## Electronic permittivity, band gap and mean nearest-neighbour distance: values for crystals of space group P-4m2

For each of 6 crystals of space group P-4m2, the table records the electronic permittivity, band gap and mean nearest-neighbour distance as calculated with r2SCAN in the unnamed code.

| crystal | electronic relative permittivity | band gap (eV) | mean nearest-neighbour distance (Å) |
|---|---|---|---|
| TiGe3O8 | 2.385 | 4.3 | 1.728 |
| Ag2BrCl | 3.763 | 1.6 | 2.623 |
| Be2SeS | 5.268 | 3.0 | 2.153 |
| Zn2TeS | 6.724 | 1.4 | 2.445 |
| Al3AgAs2Se2 | 7.056 | 1.7 | 2.464 |
| GaAlP2 | 8.330 | 1.9 | 2.367 |

There is a general tendency for the band gap to be smaller in crystals with a larger mean nearest-neighbour distance. Compared with Zn2TeS, Ag2BrCl has the larger mean nearest-neighbour distance (2.623 Å against 2.445 Å) and yet the larger band gap (1.6 eV against 1.4 eV).